Formation energy, Poisson's ratio and elastic constant C44 for a set of crystals of space group P3m1 that contain tellurium

This file holds formation energy, Poisson's ratio and elastic constant C44 for 11 crystals of space group P3m1 that contain tellurium. The values come from SevenNet-l3i5 calculations run in SevenNet.

| crystal | formation energy (eV/atom) | Poisson's ratio | C44 (GPa) |
|---|---|---|---|
| ZnCuTe2 | -0.2182 | 0.404 | 8 |
| MgZnCd2Te4 | -0.5612 | 0.342 | 11 |
| HgPbTe2 | -0.2022 | 0.434 | 1 |
| Cd4Hg2TeSe5 | -0.4623 | 0.367 | 11 |
| InAuTeSe | -0.2171 | 0.430 | 3 |
| Cd4Te2SeS | -0.5207 | 0.355 | 11 |
| Mg6TeS5 | -1.2995 | 0.340 | 16 |
| GaIn2Te2Se | -0.3181 | 0.309 | 23 |
| Hg4TeSe3 | -0.1881 | 0.374 | 10 |
| Zn5HgTe6 | -0.4224 | 0.318 | 15 |
| Zn6TeS5 | -0.7172 | 0.346 | 17 |

- The highest formation energy belongs to Hg4TeSe3 (-0.1881 eV/atom). The lowest formation energy belongs to Mg6TeS5 (-1.2995 eV/atom).
- Sorting by formation energy roughly reverses the order by elastic constant C44. Crystals with a higher formation energy mostly have a lower elastic constant C44.
- The trend does not hold for GaIn2Te2Se and MgZnCd2Te4. Formation energy: -0.3181 eV/atom for GaIn2Te2Se, -0.5612 eV/atom for MgZnCd2Te4. Elastic constant C44: 23 GPa for GaIn2Te2Se, 11 GPa for MgZnCd2Te4. So GaIn2Te2Se has the higher formation energy, but its elastic constant C44 is higher.
- This also happens for Hg4TeSe3 and InAuTeSe. Hg4TeSe3 has a higher formation energy than InAuTeSe (-0.1881 eV/atom vs. -0.2171 eV/atom). Its elastic constant C44 is still higher than that of InAuTeSe (10 GPa vs. 3 GPa).
- 3 crystals in the table contain sulfur. Their mean formation energy is -0.8458 eV/atom, against -0.3237 eV/atom for the rest.